Defect formation energy and maximum gap near the Fermi level computed for point defects in crystals that contain arsenic

Calculated values of defect formation energy and maximum gap near the Fermi level for 10 point defects in crystals that contain arsenic follow. Method: PBE, program: VASP.

| crystal | crystal structure | defect | defect formation energy (eV) | max. gap near the Fermi level (eV) |
|---|---|---|---|---|
| Al5Ga3As8 | P3m1 | O interstitial, cell of 49 atoms | -1.5 | 0.866 |
| Al2In2AsP3 | Amm2 | In-on-Al antisite (next to 4 P), cell of 32 atoms | 0.7 | 1.186 |
| Sb2As2Te5Se | Cm | Te vacancy (site 3 of 5), cell of 29 atoms | 1.2 | 0.222 |
| LiBeAs | P4/nmm | H interstitial, cell of 49 atoms | 1.6 | 1.022 |
| Al4As3P | Amm2 | H interstitial, cell of 33 atoms | 1.8 | 1.243 |
| AlInAsP | P3m1 | P interstitial, cell of 37 atoms | 2.5 | 0.281 |
| Al2In2As3P | Fmm2 | As vacancy (site 2 of 2), cell of 39 atoms | 3.0 | 0.649 |
| Ga4AsP3 | Amm2 | P vacancy (site 1 of 2), cell of 31 atoms | 3.1 | 0.399 |
| Al2AsP | P3m1 | Al vacancy (next to 3 As and 1 P), cell of 35 atoms | 3.9 | 1.466 |
| Al6Sb2As3P | Cm | As vacancy (site 3 of 3), cell of 35 atoms | 4.0 | 0.220 |

Of all entries, the As vacancy in Al6Sb2As3P reaches the highest defect formation energy (4.0 eV), while the O interstitial in Al5Ga3As8 has the lowest (-1.5 eV). Knowing the maximum gap near the Fermi level of an entry says little about its defect formation energy in this table.

The maximum gap near the Fermi level barely differs between the Te vacancy in Sb2As2Te5Se (0.222 eV) and the As vacancy in Al6Sb2As3P (0.220 eV). The defect formation energy does: 1.2 eV against 4.0 eV. For the remaining entries the mean defect formation energy is 0.4 eV, against 2.7 eV for the 7 that contain phosphorus.

Energies are given for neutral defects, with atoms exchanged with the pure elements.